## Calculated mean nearest-neighbour distance, Fermi velocity, density and formation energy of crystals that contain aluminium

The table lists mean nearest-neighbour distance, Fermi velocity, density and formation energy for 6 crystals that contain aluminium, calculated with r2SCAN in VASP 6.6.1.

| crystal | mean nearest-neighbour distance (Å) | mean Fermi velocity (×10⁵ m/s) | density (g/cm³) | formation energy (eV/atom) |
|---|---|---|---|---|
| AlCu3 (Pmmm) | 2.53 | 10.649 | 7.433 | -0.153 |
| AlCu2Pt (Heusler) | 2.57 | 10.760 | 11.073 | -0.378 |
| Al2TeS (R-3m) | 2.71 | 7.397 | 4.237 | -0.309 |
| GaAlSb2 (R-3m) | 2.86 | 8.920 | 5.958 | 0.053 |
| MgAl (Fd-3m) | 2.90 | 10.487 | 2.272 | 0.098 |
| Al2Pb (antifluorite) | 2.96 | 9.267 | 5.404 | 0.526 |

- Across the table, mean nearest-neighbour distances and formation energies mostly rise together.
- Not every pair follows the rule. The mean nearest-neighbour distance of AlCu2Pt is larger than that of AlCu3, 2.57 Å against 2.53 Å, yet its formation energy, -0.378 eV/atom, is lower than that of AlCu3, -0.153 eV/atom.
- At the top in formation energy stands Al2Pb with 0.526 eV/atom, at the bottom AlCu2Pt with -0.378 eV/atom.